We calculated the surface energy and mean nearest-neighbour distance of 14 films with (11-20) faces that contain copper with PET-MAD-S 1.6 in UPET. The table gives the values.

```
crystal            crystal structure    film  surface energy (J/m²)  mean nearest-neighbour distance (Å)
CuAgCl2(11-20)                  P3m1   5.9 Å                   0.04                                2.319
GaCuAsBr(11-20)                  R3m   4.1 Å                   0.38                                2.321
Li4CuAuSb2(11-20)                R3m   4.5 Å                   0.50                                2.617
AlCuTe2(11-20)                  R-3m   6.0 Å                   0.59                                2.705
CuAuSnBi(11-20)                 P3m1   6.5 Å                   0.66                                2.673
NaCu4Sb2(11-20)                 R-3m  10.7 Å                   0.68                                2.597
InCuO2(11-20)                    R3m   3.5 Å                   0.70                                1.933
CuAuSn2(11-20)                 P-3m1   6.3 Å                   0.83                                2.649
LaCuO2(11-20)                   R-3m   5.7 Å                   0.89                                1.916
AlInCu2O4(11-20)               P-3m1   4.7 Å                   1.15                                1.852
AlCu(11-20)                     R-3m   5.6 Å                   1.38                                2.484
Al3CuPt(11-20)                  P3m1   4.2 Å                   1.43                                2.498
ThCu2(11-20)                  P6/mmm  10.8 Å                   1.47                                2.648
TaCu(11-20)                  WC type   9.8 Å                   1.88                                2.547
```

TaCu(11-20) gave the highest surface energy of all the crystals listed (1.88 J/m²), and CuAgCl2(11-20) gave the lowest surface energy (0.04 J/m²). The values did not reveal any clear link between the mean nearest-neighbour distance and the surface energy.